A table of density, Poisson's ratio and band gap for crystals that contain hydrogen

Using GPAW with r2SCAN+D3(BJ), I calculated the density, Poisson's ratio and band gap of 8 crystals that contain hydrogen, and these are the values.

| crystal | density (g/cm³) | Poisson's ratio | band gap (eV) |
|---|---|---|---|
| Na4HF3 (Pm-3m) | 2.541 | 0.2204 | 6.08 |
| Na2HF (P4/mmm) | 2.185 | 0.2017 | 4.33 |
| KH (rock salt) | 1.545 | 0.1987 | 3.90 |
| K3NaH4 (Pm-3m) | 1.502 | 0.1938 | 2.66 |
| KNaH2 (P4/mmm) | 1.480 | 0.1860 | 3.01 |
| Na4H3F (Pm-3m) | 1.835 | 0.1834 | 4.51 |
| KNa3H4 (Pm-3m) | 1.470 | 0.1753 | 3.51 |
| NaH (rock salt) | 1.491 | 0.1547 | 4.46 |

The Poisson's ratio and the density tend to go together: a higher Poisson's ratio mostly comes with a higher density. K3NaH4 and Na4H3F go against this. K3NaH4 has the higher Poisson's ratio of the two (0.1938 against 0.1834), but its density of 1.502 g/cm³ is lower than the 1.835 g/cm³ of Na4H3F. Of all entries, Na4HF3 shows the highest Poisson's ratio, at 0.2204, while the lowest Poisson's ratio belongs to NaH, at 0.1547.